Listed here are the change in volume per atom and substitution energy of 10 point defects in crystals that contain hafnium, each value calculated with PET-OMat-S in UPET 0.3.1.

```
crystal     crystal structure                      defect  change in volume (%)  substitution energy (eV)
Hf2TiC3                 P-3m1  Mn-doped, cell of 24 atoms                -1.441                      2.81
Hf2SiGeO8                 I-4  Ta-doped, cell of 24 atoms                -1.274                      3.45
ScHf3                P6_3/mmc  Ti-doped, cell of 24 atoms                -1.126                      0.17
HfSiC2                     Cm   N-doped, cell of 32 atoms                -0.657                     -2.39
HfTiO4                   C2/m  Ta-doped, cell of 36 atoms                -0.527                      1.83
Hf5TiN6                 P-3m1  Zr-doped, cell of 48 atoms                 0.159                      0.02
HfO2                 P4_2/nmc  Zr-doped, cell of 24 atoms                 0.331                      0.27
ZrHfTi2Si8                 Cm  Mg-doped, cell of 24 atoms                 1.720                      2.69
Hf2Mo2CN                 Cmmm   S-doped, cell of 24 atoms                 3.997                      2.33
ZrHfGe2O8                 I-4  Bi-doped, cell of 24 atoms                 5.859                      3.43
```

Knowing the change in volume per atom of a crystal in this table tells little about its substitution energy. In this table the highest substitution energy belongs to Ta-doped Hf2SiGeO8, with 3.45 eV, and the lowest substitution energy to N-doped HfSiC2, with -2.39 eV.

For the neutral defects listed, the energies are relative to the pure elements, with which atoms are exchanged.